### Table of effective electron mass and volume per atom for crystals that contain sulfur

The values in the following table are effective electron mass and volume per atom for 9 crystals that contain sulfur, all computed with r2SCAN+D3(BJ) in GPAW.

| crystal | structure | electron mass (mₑ) | volume per atom (Å³) |
|---|---|---|---|
| Hf3SeS5 | R3 | 0.6 | 22.75 |
| Ga4In4Se7S | P3m1 | 0.2 | 26.51 |
| HfSeS | C2/m | 0.6 | 23.86 |
| ZrS2 | P6_3mc | 0.7 | 22.86 |
| SI | Aea2 | 0.8 | 32.99 |
| Se5S | P1 | 0.3 | 26.31 |
| ZrHfS4 | P3m1 | 0.7 | 22.73 |
| HfSeS | P2/m | 0.5 | 23.71 |
| SiGeS4 | I4_1/a | 0.4 | 21.41 |

In this table I see no clear relation between volume per atom and effective electron mass. The volume per atom is largest for SI, with 32.99 Å³, and smallest for SiGeS4, with 21.41 Å³.